## Hydrogen interstitials: calculated maximum gap near the Fermi level and defect formation energy

For 10 hydrogen interstitials, the maximum gap near the Fermi level and defect formation energy given below were computed with VASP 6.6.1 at the LDA level.

```json
[
  {"crystal": "Al2O3", "crystal structure": "R-3", "defect": "H interstitial, cell of 41 atoms", "max. gap near the Fermi level (eV)": 5.9, "defect formation energy (eV)": 4.2},
  {"crystal": "MgO", "crystal structure": "P4_2/mnm", "defect": "H interstitial, cell of 33 atoms", "max. gap near the Fermi level (eV)": 3.3, "defect formation energy (eV)": 2.1},
  {"crystal": "MgGa2O4", "crystal structure": "spinel", "defect": "H interstitial, cell of 29 atoms", "max. gap near the Fermi level (eV)": 3.3, "defect formation energy (eV)": 2.7},
  {"crystal": "GaAl3N4", "crystal structure": "P-43m", "defect": "H interstitial, cell of 33 atoms", "max. gap near the Fermi level (eV)": 3.1, "defect formation energy (eV)": 2.9},
  {"crystal": "Sr2CaF6", "crystal structure": "P-3m1", "defect": "H interstitial, cell of 37 atoms", "max. gap near the Fermi level (eV)": 3.1, "defect formation energy (eV)": 2.3},
  {"crystal": "BaSrTiSnO6", "crystal structure": "Pmm2", "defect": "H interstitial, cell of 31 atoms", "max. gap near the Fermi level (eV)": 3.1, "defect formation energy (eV)": 1.3},
  {"crystal": "SiGe5N8", "crystal structure": "I-4", "defect": "H interstitial, cell of 29 atoms", "max. gap near the Fermi level (eV)": 2.4, "defect formation energy (eV)": 1.7},
  {"crystal": "Si5SnC6", "crystal structure": "P3m1", "defect": "H interstitial, cell of 49 atoms", "max. gap near the Fermi level (eV)": 0.7, "defect formation energy (eV)": 1.6},
  {"crystal": "SrAu2Se4", "crystal structure": "I4_1/a", "defect": "H interstitial, cell of 29 atoms", "max. gap near the Fermi level (eV)": 0.3, "defect formation energy (eV)": 0.5},
  {"crystal": "TiC", "crystal structure": "zinc blende", "defect": "H interstitial, cell of 33 atoms", "max. gap near the Fermi level (eV)": 0.3, "defect formation energy (eV)": -0.5}
]
```

A higher defect formation energy is, for the most part, accompanied by a larger maximum gap near the Fermi level. This tendency is not without exceptions. Although the H interstitial in GaAl3N4 has the higher defect formation energy (2.9 eV against 2.1 eV for the H interstitial in MgO), its maximum gap near the Fermi level of 3.1 eV is smaller than that of the H interstitial in MgO, 3.3 eV. Averaged over the 4 crystals that contain oxygen, the defect formation energy is 2.6 eV. The other crystals average 1.4 eV. The defect formation energy ranges from −0.5 eV for the H interstitial in TiC to 4.2 eV for the H interstitial in Al2O3.

All defects are neutral, and their energies refer to the exchange of atoms with the pure elements.